Calculations with vdW-DF-cx in SIESTA 5.4.2 provided the minimum direct gap, lattice parameter c and volume per atom of 7 crystals of space group Cm that contain tellurium, which are summarized in the table below.

| crystal | minimum direct gap (eV) | c (Å) | volume per atom (Å³) |
|---|---|---|---|
| Mg2ZnHgTe4 | 1.10 | 7.84 | 33.2 |
| Cd2TeSe | 0.58 | 7.66 | 31.1 |
| GeSnTe2 | 0.40 | 7.58 | 29.9 |
| Cd4TeSe3 | 0.47 | 7.57 | 29.7 |
| In4TeSeS2 | 0.46 | 6.99 | 29.9 |
| Hf3TeSe4S | 1.08 | 6.25 | 25.3 |
| Sn3TeSe4S | 0.47 | 6.07 | 26.8 |

Of all entries, Sn3TeSe4S shows the smallest lattice parameter c, 6.07 Å, and Mg2ZnHgTe4 the largest, 7.84 Å. There is a general tendency for the volume per atom to be larger in crystals whose lattice parameter c is larger. Not every pair follows the rule. For Cd4TeSe3 the lattice parameter c is 7.57 Å and for In4TeSeS2 it is 6.99 Å, yet the volume per atom of Cd4TeSe3 (29.7 Å³) is smaller than that of In4TeSeS2 (29.9 Å³).